## Sheets that contain oxygen and their electron affinity, ionisation energy and minimum direct gap

Calculations with CP2K 2026.2 at the PBE level furnish the electron affinity, ionisation energy and minimum direct gap of the 7 sheets that contain oxygen collected in the following table. Before these calculations, the structures were relaxed using rev-vdW-DF2.

```
crystal,form,electron affinity (eV),ionisation energy (eV),minimum direct gap (eV)
SnPbO2,2 layers,2.864,4.18,1.9
HfSnO3,2 layers,2.317,5.01,3.5
WO2,4 layers,5.084,6.21,1.6
WBr2O2,single layer,6.064,6.78,0.8
NiPtO4,2 layers,6.837,7.33,0.5
CdMoTeO6,2 layers,4.908,7.96,3.2
WO2F2,2 layers,6.800,8.83,3.0
```

Of the crystals in the table, NiPtO4 has the largest electron affinity, at 6.837 eV, and HfSnO3 the smallest, at 2.317 eV. The electron affinity and the minimum direct gap broadly move in opposite directions: where the one is larger, the other is usually smaller. The tendency does not hold for WO2F2 and WO2. Although the electron affinity of WO2F2 is larger (6.800 eV as against 5.084 eV), its minimum direct gap of 3.0 eV is larger than the 1.6 eV of WO2.